**Band gap and electron affinity of films with (010) faces: calculated values**

Scope: 18 films with (010) faces. Quantities: band gap and electron affinity. Method: SCAN, run in VASP 6.6.1. The geometries used here come from an earlier relaxation with PBEsol.

| crystal | crystal structure | film | band gap (eV) | electron affinity (eV) |
|---|---|---|---|---|
| AlGa2In2As5(010) | Cm | 6.2 Å | 0.55 | 4.70 |
| Al2In3SbP4(010) | Cm | 4.1 Å | 1.91 | 3.81 |
| Sn2Pb3Te3Se2(010) | Imm2 | 12.5 Å | 0.64 | 3.53 |
| SiGe(010) | Imm2 | 19.4 Å, H-capped | 0.55 | 3.95 |
| MgGeAs2(010) | Pna2_1 | 4.2 Å | 1.44 | 4.17 |
| GaIn3N4(010) | Cm | 8.6 Å | 0.78 | 4.85 |
| Ta2O5(010) | Cmmm | 19.5 Å | 1.27 | 4.63 |
| NaLiSb2Se4(010) | Cm | 14.3 Å | 0.38 | 4.54 |
| CsI3(010) | Pnma | 6.8 Å | 2.22 | 3.75 |
| ZrHfO4(010) | Pc | 10.1 Å | 3.86 | 3.54 |
| GaInN2(010) | Cm | 6.7 Å | 1.12 | 4.59 |
| HfO2(010) | P2_1/c | 5.2 Å | 2.36 | 1.73 |
| GeSnN2(010) | Ima2 | 7.7 Å | 1.45 | 3.41 |
| CaH2(010) | Pnma | 3.5 Å | 3.83 | 1.53 |
| TiO2(010) | P2_1/c | 7.3 Å | 2.28 | 3.73 |
| BaS2(010) | C2/c | 9.4 Å | 2.19 | 2.41 |
| SnS(010) | Pnma | 8.1 Å | 1.31 | 4.00 |
| Rb2S(010) | Pnma | 7.6 Å | 1.78 | 1.09 |

The band gap and the electron affinity tend to move in opposite directions. Where the band gap is larger, the electron affinity is mostly smaller. ZrHfO4(010) departs from the tendency relative to Rb2S(010): a larger band gap (3.86 eV against 1.78 eV) with a larger electron affinity (3.54 eV against 1.09 eV).

Likewise, MgGeAs2(010) and Sn2Pb3Te3Se2(010) do not follow the tendency: although the band gap of MgGeAs2(010) (1.44 eV) is larger than that of Sn2Pb3Te3Se2(010) (0.64 eV), the electron affinity of MgGeAs2(010) (4.17 eV) is larger than that of Sn2Pb3Te3Se2(010) (3.53 eV). Mean electron affinity: 4.71 eV for the 3 crystals that contain gallium, 3.32 eV for the rest. The extremes of electron affinity are 4.85 eV for GaIn3N4(010) and 1.09 eV for Rb2S(010). With a band gap of 3.86 eV for ZrHfO4(010) and 3.83 eV for CaH2(010), the two are almost equal in band gap. Their electron affinity, at 3.54 eV and 1.53 eV, is not.